This table presents the ionisation energy, electron affinity and minimum direct gap of 7 sheets that contain arsenic. The values were computed with HSE06@PBE using GPAW 26.7.0. The atomic positions and cell shapes had been optimized beforehand with PBE+D3(BJ).

| crystal | form | ionisation energy (eV) | electron affinity (eV) | minimum direct gap (eV) |
|---|---|---|---|---|
| AsPS3 | single layer | 6.39 | 3.4 | 3.306 |
| As2Se3 | 3 layers | 5.46 | 3.8 | 1.810 |
| AsPO4 | 3 layers | 10.04 | 4.2 | 6.030 |
| CaAsTe3 | single layer | 5.89 | 4.5 | 1.410 |
| As2Te3 | 3 layers | 4.96 | 4.1 | 0.868 |
| BiAsN2F2 | single layer | 6.69 | 3.4 | 3.322 |
| GeAsSe | 3 layers | 6.05 | 3.8 | 2.391 |

As a rule, those crystals whose minimum direct gap is larger also have an ionisation energy that is higher. Not every pair follows the trend. As2Se3, whose minimum direct gap is larger than that of CaAsTe3 (1.810 eV versus 1.410 eV), has an ionisation energy of 5.46 eV, which is lower than the 5.89 eV found for CaAsTe3. Among the crystals in the table, AsPO4 has the highest ionisation energy, at 10.04 eV, while As2Te3 has the lowest, at 4.96 eV.